### Densities of states near the Fermi level of crystals of three elements

For 15 crystals of three elements we have calculated the densities of states near the Fermi level with MGGAC, using VASP, and the results are collected in the following table. The geometry of each crystal comes from an earlier relaxation with r2SCAN, which is a different method from the one used here. The mean atomic mass in the table is not a result of the calculations. It follows directly from the formula.

| crystal | structure | DOS within 0.2 eV of the Fermi level (states/eV per atom) | mean atomic mass (u) |
|---|---|---|---|
| Ag3H2S | Immm | 0.11 | 60 |
| GaMoO4 | Cmmm | 0.17 | 38 |
| PtSnSe4 | P2/m | 0.24 | 105 |
| Ti2GaC | P6_3/mmc | 0.34 | 44 |
| PtSnTe4 | P2/m | 0.36 | 137 |
| Ta6RhIr | Pm-3 | 0.36 | 173 |
| Ag3SCl2 | Immm | 0.37 | 71 |
| Sc3AuRu2 | P4/mmm | 0.38 | 89 |
| AlGaCo2 | Heusler | 0.44 | 54 |
| Ti6NO2 | P-31m | 0.62 | 37 |
| Co6NiPt | Pmm2 | 0.72 | 76 |
| Co6NiPd | Pmm2 | 0.72 | 65 |
| Co6NiRh | Pmm2 | 0.78 | 64 |
| Co6NiRu | Pmm2 | 0.82 | 64 |
| RhIrW6 | Pm-3 | 0.95 | 175 |

The density of states near the Fermi level spans a range from 0.11 states/eV per atom for Ag3H2S up to 0.95 states/eV per atom for RhIrW6. For the crystals at hand, the density of states near the Fermi level does not follow the mean atomic mass in any recognisable way. The 4 crystals that contain nickel have a mean density of states near the Fermi level of 0.76 states/eV per atom, the others one of 0.39 states/eV per atom. Ta6RhIr and RhIrW6 have nearly the same mean atomic mass, 173 u and 175 u, but clearly different density of states near the Fermi level: 0.36 states/eV per atom for Ta6RhIr and 0.95 states/eV per atom for RhIrW6.